# Band gaps of crystals of space group P-4m2

This table covers band gaps for 9 crystals of space group P-4m2. The numbers come from calculations. They were run in FLEUR with revPBE. The crystal structures were relaxed beforehand with PBEsol. The atomic mass column needs no calculation. The formula fixes it.

| crystal | mean atomic mass (u) | band gap (eV) |
|---|---|---|
| Al2SbP | 51.67 | 0.7 |
| Zr3HfO8 | 48.35 | 4.2 |
| Ga2SbAs | 84.03 | 0.0 |
| Fe3Co2Ni7 | 58.02 | 0.0 |
| SiC3 | 16.03 | 1.3 |
| HgZnTe2 | 130.29 | 0.2 |
| GaInP2 | 61.62 | 1.1 |
| ZrHfO4 | 55.62 | 4.3 |
| GeSn2C | 80.52 | 0.0 |

Compare the mean atomic mass with the band gap. Crystals with a higher mean atomic mass mostly have a smaller band gap. This is a tendency, not a rule. Not every pair fits. HgZnTe2 has the higher mean atomic mass, 130.29 u compared with 58.02 u for Fe3Co2Ni7. Its band gap, 0.2 eV, is larger than the 0.0 eV of Fe3Co2Ni7. ZrHfO4 and SiC3 likewise go against the tendency. The mean atomic mass of ZrHfO4 is 55.62 u, and that of SiC3 is 16.03 u. The higher mean atomic mass belongs to ZrHfO4. Even so, ZrHfO4 has the larger band gap. Its value is 4.3 eV, compared with 1.3 eV for SiC3.